The work function and density of states near the Fermi level given here for 8 films that contain lanthanum are calculated values (PBE, CP2K 2026.2). The calculations used crystal structures that had been relaxed with PBEsol.

```
crystal           crystal structure                     film  work function (eV)  DOS within 0.2 eV of the Fermi level (states/eV per atom)
LaRu3SiSb(11-20)              P-6m2                    5.7 Å                3.98                                                       1.11
LaTiGe2(001)                   Cmcm                    8.3 Å                3.25                                                       1.06
La2MnGa3Cd3(111)                  –  10 Å, Cd at the surface                3.81                                                       0.93
LaAl2Pd2(100)                P4/nmm                    8.8 Å                3.76                                                       0.71
LaIrSi3(100)                   I4mm                    4.3 Å                4.25                                                       0.63
LaZnPd2(10-10)             P6_3/mmc                   11.4 Å                3.18                                                       0.49
LaTe(001)                 rock salt                    9.6 Å                2.82                                                       0.48
La3Ni2B2N3(100)              I4/mmm                    7.4 Å                2.59                                                       0.46
```

In general, the density of states near the Fermi level is higher where the work function is larger. One deviation concerns LaIrSi3(100) and LaTiGe2(001): with 4.25 eV against 3.25 eV, LaIrSi3(100) has the larger work function, yet its density of states near the Fermi level, 0.63 states/eV per atom, is lower than the 1.06 states/eV per atom of LaTiGe2(001).